Point defects in crystals that contain titanium: maximum atomic spin moment and gap between filled and empty levels

This table collects maximum atomic spin moment and gap between filled and empty levels for 11 point defects in crystals that contain titanium, each calculated with RPBE in SIESTA 5.4.2. Geometries come from a prior relaxation with PBEsol.

\begin{tabular}{lrrrr}
\hline
crystal & crystal structure & defect & max. spin moment of an atom (μB) & gap between filled and empty levels (eV) \\
\hline
TiSiGeSnO8 & Imm2 & N-doped, cell of 36 atoms & 0.84 & 1.188 \\
TiSi2O6 & C222 & Ta-doped, cell of 36 atoms & 0.82 & 0.792 \\
SrTiGeO5 & P2\_1/c & O vacancy (site 4 of 5), cell of 31 atoms & 0.67 & 0.000 \\
ZrHf2TiO8 & C222 & N-doped, cell of 48 atoms & 0.68 & 0.749 \\
MgTiO3 & R-3 & Cu-doped, cell of 40 atoms & 0.59 & 0.000 \\
Hf3TiO8 & I-42m & Ta-doped, cell of 24 atoms & 0.42 & 0.000 \\
BaTiO3 & Amm2 & Ti vacancy, cell of 29 atoms & 0.45 & 0.000 \\
Li5TiP3 & C2/c & V-doped, cell of 36 atoms & 0.64 & 0.045 \\
ZrTiO4 & Pmc2\_1 & P-doped, cell of 24 atoms & 0.70 & 0.701 \\
HfTi3O8 & P-4m2 & Hf vacancy, cell of 47 atoms & 0.74 & 0.000 \\
La2TiBiO6 & R3 & Zr-doped, cell of 40 atoms & 0.52 & 0.615 \\
\hline
\end{tabular}

On the whole, maximum atomic spin moment follows gap between filled and empty levels: where the gap between filled and empty levels is larger, the maximum atomic spin moment tends to be larger. Zr-doped La2TiBiO6 and the Hf vacancy in HfTi3O8 go against this: Zr-doped La2TiBiO6 has the larger gap between filled and empty levels of the two (0.615 eV against 0.000 eV), yet its maximum atomic spin moment is smaller, 0.52 μB against 0.74 μB.